The table below lists volume per atom, lattice parameter b and density for 11 crystals of space group Ama2 that contain sulfur, all calculated with PBEsol in VASP.

```
crystal    volume per atom (Å³)  b (Å)  density (g/cm³)
ZnGa2S4                  20.412   7.42             3.87
GaCuS2                   18.369   7.46             4.46
LiGa2CuS4                18.782   7.56             3.74
Cu2ZnSnS4                19.549   7.69             4.67
CuInS2                   20.770   7.77             4.85
ZnCu2PbS4                19.958   7.89             5.49
GaCuHg2S4                21.536   7.98             6.39
ZnAg2SnS4                22.344   8.08             4.91
MgAg2SnS4                23.247   8.09             4.35
InAgS2                   23.953   8.17             4.97
Ag2HgSnS4                23.972   8.20             5.74
```

As a rule, crystals with a larger lattice parameter b here also have a larger volume per atom, though not every pair follows it. The tendency does not hold for LiGa2CuS4 compared with ZnGa2S4. Although the lattice parameter b of LiGa2CuS4 is larger, at 7.56 Å against 7.42 Å, its volume per atom of 18.782 Å³ is smaller than the 20.412 Å³ of ZnGa2S4. For the lattice parameter b, the extremes are Ag2HgSnS4 (8.20 Å) and ZnGa2S4 (7.42 Å). Taking the 4 crystals that contain silver on their own gives a mean lattice parameter b of 8.13 Å, against 7.68 Å for the others.